## Calculated density and volume per atom of crystals of space group R-3m

In VASP 6.6.1, with r2SCAN, the density and volume per atom were calculated for 13 crystals of space group R-3m, and the table reports the results. From the formula alone follows the mean atomic mass, which is therefore not a calculated quantity.

<table>
<tr><th>crystal</th><th>density (g/cm³)</th><th>mean atomic mass (u)</th><th>volume per atom (Å³)</th></tr>
<tr><td>LaIr3</td><td>15.974</td><td>178.9</td><td>18.6</td></tr>
<tr><td>Hf3Sb2</td><td>10.778</td><td>155.8</td><td>24.0</td></tr>
<tr><td>SnPb4Te3S2</td><td>7.495</td><td>139.4</td><td>30.9</td></tr>
<tr><td>HfPd3</td><td>13.108</td><td>124.4</td><td>15.8</td></tr>
<tr><td>NaLaTe2</td><td>4.979</td><td>104.3</td><td>34.8</td></tr>
<tr><td>Hf4CN3</td><td>13.588</td><td>96.0</td><td>11.7</td></tr>
<tr><td>NaTaAs2</td><td>6.985</td><td>88.4</td><td>21.0</td></tr>
<tr><td>YNi3</td><td>7.788</td><td>66.2</td><td>14.1</td></tr>
<tr><td>HfNbO4</td><td>8.872</td><td>55.9</td><td>10.5</td></tr>
<tr><td>Zr4NbN5</td><td>7.439</td><td>52.8</td><td>11.8</td></tr>
<tr><td>InAlN2</td><td>6.751</td><td>42.5</td><td>10.4</td></tr>
<tr><td>Si5PbN8</td><td>5.804</td><td>32.8</td><td>9.4</td></tr>
<tr><td>Sc3Zn2AlO8</td><td>4.403</td><td>30.0</td><td>11.3</td></tr>
</table>

The highest density in the table belongs to LaIr3 (15.974 g/cm³), the lowest to Sc3Zn2AlO8 (4.403 g/cm³). The mean atomic mass and the density tend to rise together: crystals with a higher mean atomic mass mostly show a higher density. An exception is NaLaTe2 against HfNbO4: NaLaTe2 has the higher mean atomic mass of the two (104.3 u against 55.9 u), yet its density of 4.979 g/cm³ is lower than that of HfNbO4 (8.872 g/cm³). More room per atom explains the result. With a volume per atom of 34.8 Å³ against 10.5 Å³ for HfNbO4, NaLaTe2 is less dense even though its atoms are heavier. On average, the density is 11.587 g/cm³ for the 4 crystals that contain hafnium and 7.513 g/cm³ for the rest.